## Films with (11-20) faces, calculated ionisation energy, minimum direct gap and electron affinity

This table contains 12 films with (11-20) faces and their ionisation energy, minimum direct gap and electron affinity, each calculated with HSE06 in VASP 6.6.1. The calculations used structures previously relaxed with r2SCAN.

```
crystal,crystal structure,film,ionisation energy (eV),minimum direct gap (eV),electron affinity (eV)
ZnSiO3(11-20),R3m,6.3 Å,7.444,4.670,2.882
Zn4SeS3(11-20),P3m1,5.7 Å,6.766,3.752,3.014
MgScGaO4(11-20),R3m,4.9 Å,6.563,4.533,2.099
MgTe(11-20),wurtzite,9.2 Å,6.454,3.501,2.953
ZnGeN2(11-20),R3m,4.8 Å,6.332,1.793,4.729
ZnHgSe2(11-20),R3m,8.3 Å,6.122,1.929,4.193
Al2PN(11-20),R3m,5.2 Å,5.728,1.703,4.025
HgCdTe2(11-20),P3m1,11.5 Å,5.615,1.579,4.036
GaIn4As5(11-20),R3m,4.2 Å,5.545,2.316,3.323
Ga4BSb2As3(11-20),R3m,6.0 Å,5.238,0.602,4.691
GaInSb2(11-20),R3m,9.1 Å,4.932,1.467,3.684
ScAlN2(11-20),R3m,9.8 Å,4.846,3.006,1.883
```

Of the crystals listed, ZnSiO3(11-20) has the largest minimum direct gap (4.670 eV) and Ga4BSb2As3(11-20) the smallest minimum direct gap (0.602 eV). Where the minimum direct gap is larger, the electron affinity is usually smaller. The tendency does not hold for ZnGeN2(11-20) and GaInSb2(11-20). Although ZnGeN2(11-20) has the larger minimum direct gap, 1.793 eV compared with 1.467 eV, its electron affinity of 4.729 eV is larger than the 3.684 eV of GaInSb2(11-20).